Using SIESTA with PBEsol, we calculated the density of states near the Fermi level and volume per atom of 14 crystals that contain germanium. Here are the numbers. The mean atomic mass needs no calculation of this kind, since the formula fixes it.

| crystal | DOS within 0.2 eV of the Fermi level (states/eV per atom) | mean atomic mass (u) | volume per atom (Å³) |
|---|---|---|---|
| GePb5C4 (R3m) | 0.18 | 115.67 | 21.41 |
| Au4Si3Ge3 (P-6m2) | 0.41 | 109.00 | 19.10 |
| PtGe4Te2Se3 (R3m) | 0.58 | 97.77 | 22.69 |
| Ge2Sn (P-3m1) | 0.06 | 87.99 | 27.31 |
| Ge3Sn (R3m) | 0.05 | 84.15 | 26.30 |
| SrAgGe3 (I4mm) | 0.27 | 82.68 | 21.84 |
| SrZnPdGe2 (I-4m2) | 0.33 | 80.94 | 19.41 |
| SiGe2Sn (P3m1) | 0.05 | 73.01 | 25.27 |
| Zn2Ge (cubic Laves) | 0.29 | 67.80 | 15.85 |
| Si3Ge3Sn2 (Cm) | 0.05 | 67.45 | 24.87 |
| CoPd3Si3Ge (Pm) | 0.28 | 66.88 | 14.11 |
| CoNi3Ge4 (Pm) | 0.34 | 65.69 | 13.05 |
| ZnCo4Ge3 (R3) | 0.68 | 64.88 | 12.02 |
| Ti4Si3Ge (Cmmm) | 0.57 | 43.54 | 14.61 |

As a rule of thumb for this table, the larger the volume per atom, the lower the density of states near the Fermi level, although the trend is not strict. One exception is PtGe4Te2Se3 compared with CoPd3Si3Ge: PtGe4Te2Se3 has the larger volume per atom of the two (22.69 Å³ against 14.11 Å³), yet its density of states near the Fermi level is higher (0.58 states/eV per atom against 0.28 states/eV per atom).